## The volume per atom and lattice parameter c of crystals of space group P-3m1 that contain lead

Using ABINIT 10.8.3 and PBEsol, I worked out the volume per atom and lattice parameter c of 11 crystals of space group P-3m1 that contain lead. The results are gathered in the table. The mean atomic mass in the table follows from the formula alone, not from any calculation.

| crystal | mean atomic mass (u) | volume per atom (Å³) | c (Å) |
|---|---|---|---|
| SnPb2SeS2 | 113 | 25.89 | 10.250 |
| MgPb2SeS2 | 97 | 23.82 | 10.115 |
| HgPb2Te3 | 166 | 31.22 | 10.841 |
| CdPb2Te3 | 152 | 31.18 | 10.874 |
| Pb3TeSe2 | 151 | 30.00 | 10.758 |
| CaAl2Pb2 | 102 | 26.82 | 7.538 |
| SnPb3C2 | 127 | 24.11 | 7.056 |
| ZnPb2Te3 | 144 | 29.54 | 10.866 |
| CaPb2Bi2 | 174 | 34.76 | 7.029 |
| CdPb2SeS2 | 112 | 24.42 | 10.050 |
| Be2PbP2 | 57 | 16.68 | 7.031 |

Crystals with a larger volume per atom mostly turn out to have a higher mean atomic mass as well. The rule does not hold for CaAl2Pb2 compared with SnPb3C2. Its volume per atom is larger (26.82 Å³ versus 24.11 Å³), but its mean atomic mass is lower (102 u versus 127 u).